We calculated mean nearest-neighbour distance and surface energy for 13 films that contain tantalum. All values come from EAM calculations carried out in LAMMPS 22 Jul 2025.

| crystal | crystal structure | film | mean nearest-neighbour distance (Å) | surface energy (J/m²) |
|---|---|---|---|---|
| TaAl3(100) | I4/mmm | 7.7 Å | 2.72 | 1.0 |
| TaAg3(111) | Cu3Au type | 7.2 Å | 2.81 | 1.1 |
| TiTa3(010) | Cmmm | 4.7 Å | 2.77 | 1.8 |
| Ti2TaMo3(010) | Cmmm | 4.6 Å | 2.73 | 1.9 |
| TaCo2Cu(11-20) | P3m1 | 4.0 Å | 2.48 | 2.0 |
| Ta2CoMo(110) | Heusler | 6.6 Å | 2.66 | 2.0 |
| Ta2Mo(001) | Fmmm | 20.4 Å | 2.77 | 2.1 |
| Ta2W(010) | Fmmm | 4.6 Å | 2.74 | 2.1 |
| ZrTa2(100) | I4/mmm | 6.7 Å | 2.84 | 2.1 |
| Ta4WMo5(110) | P4/mmm | 6.8 Å | 2.74 | 2.2 |
| TaW(010) | P2/m | 20.4 Å | 2.75 | 2.3 |
| TaMo2(100) | Fmmm | 4.8 Å | 2.72 | 2.5 |
| TiTa2W3(100) | P2/m | 5.6 Å | 2.68 | 2.8 |

In mean nearest-neighbour distance, the table spans from TaCo2Cu(11-20), at 2.48 Å, up to ZrTa2(100), at 2.84 Å. No clear connection between surface energy and mean nearest-neighbour distance can be seen among these crystals.